This table summarises the minimum optical phonon frequency, mean nearest-neighbour distance, lattice parameter c and maximum zone-centre phonon frequency without LO shift of 10 crystals of the NiAs type. Each value comes from a PET-OMat-S calculation run in UPET 0.3.1.

| crystal | min. optical phonon at Γ (cm⁻¹) | mean nearest-neighbour distance (Å) | c (Å) | max. phonon at Γ, no LO shift (cm⁻¹) |
|---|---|---|---|---|
| MgS | 161.4 | 2.62 | 6.19 | 400 |
| RhSn | 135.9 | 2.71 | 5.72 | 189 |
| NiAs | 123.6 | 2.44 | 5.09 | 272 |
| ScTe | 113.9 | 2.96 | 6.81 | 214 |
| MnSb | 113.0 | 2.74 | 5.48 | 227 |
| PdS | 90.6 | 2.54 | 5.86 | 207 |
| ZnCo | 89.1 | 2.57 | 8.34 | 267 |
| GaAs | 80.8 | 2.70 | 6.60 | 155 |
| PdTe | 68.0 | 2.82 | 5.71 | 168 |
| PtAs | 24.1 | 2.65 | 5.54 | 166 |

Of the crystals listed, MgS has the highest minimum optical phonon frequency (161.4 cm⁻¹) and PtAs the lowest (24.1 cm⁻¹). Sorting the table by maximum zone-centre phonon frequency without LO shift shows the minimum optical phonon frequency generally increasing as well, with some exceptions. The tendency does not hold for ZnCo and RhSn. The maximum zone-centre phonon frequency without LO shift is 267 cm⁻¹ for ZnCo and 189 cm⁻¹ for RhSn, while the minimum optical phonon frequency is 89.1 cm⁻¹ and 135.9 cm⁻¹ respectively, so the minimum optical phonon frequency of ZnCo is lower.